## Minimum direct gap and ionisation energy of films that contain strontium from calculation

The minimum direct gap and ionisation energy in this table belong to 7 films that contain strontium and result from calculations with PBEsol in CP2K. You start from structures that were already relaxed with r2SCAN.

| crystal | crystal structure | film | minimum direct gap (eV) | ionisation energy (eV) |
|---|---|---|---|---|
| Sr3CrN3(0001) | P6_3/m | 10.4 Å | 0.35 | 2.4 |
| Sr2PdO3(001) | Immm | 12.7 Å | 0.40 | 2.8 |
| Sr3P4(010) | Fdd2 | 12.9 Å | 0.91 | 3.3 |
| Sr2HfSiO6(110) | Fm-3m | 10.9 Å | 1.42 | 5.3 |
| Sr2ZrTiO6(100) | I4/m | 11.2 Å | 2.95 | 6.3 |
| RbSrCO3F(11-20) | P-6m2 | 5.3 Å | 3.53 | 5.1 |
| SrF2(111) | fluorite | 16.6 Å | 6.61 | 7.8 |

The ionisation energy is highest for SrF2(111), at 7.8 eV, and lowest for Sr3CrN3(0001), at 2.4 eV. You can see a tendency for the minimum direct gap to be larger where the ionisation energy is higher. Compare Sr2HfSiO6(110) and RbSrCO3F(11-20): the ionisation energy is 5.3 eV for Sr2HfSiO6(110) and 5.1 eV for RbSrCO3F(11-20), while the minimum direct gap is 1.42 eV and 3.53 eV. So Sr2HfSiO6(110) has the higher ionisation energy but a smaller minimum direct gap.